We calculated the minimum direct gaps of 6 crystals that contain arsenic with r2SCAN0, running the calculations in VASP. The table gathers the results. The structures used here were relaxed beforehand with r2SCAN, another method. The mean atomic mass in the table is not a result of the calculations. It follows directly from the chemical formula.

```
crystal	structure	mean atomic mass (u)	minimum direct gap (eV)
Al4AsP3	Amm2	34.5	3.02
KAs4ClO6	P6/mmm	39.2	5.87
KAs4BrO6	P6/mmm	42.9	5.62
KAs4IO6	P6/mmm	46.8	5.18
AlInAs2	I-42d	72.9	2.43
In5Sb3As2	Imm2	108.9	0.82
```

Scanning the minimum direct gap column, you will find the largest value for KAs4ClO6, at 5.87 eV, and the smallest for In5Sb3As2, at 0.82 eV. There is a tendency here, though not a strict law. A higher mean atomic mass generally goes with a smaller minimum direct gap.

The trend breaks for KAs4BrO6 and Al4AsP3: KAs4BrO6 has a higher mean atomic mass (42.9 u, against 34.5 u for Al4AsP3), but the minimum direct gap of KAs4BrO6 is larger, at 5.62 eV against 3.02 eV. If we take only the crystals that contain potassium, there are 3 of them, and their mean minimum direct gap is 5.56 eV. The remaining ones come to 2.09 eV. In KAs4ClO6 5.87 eV, KAs4BrO6 5.62 eV, KAs4IO6 5.18 eV, a single element is replaced by the next one down its group each time, and the minimum direct gap goes down with each replacement.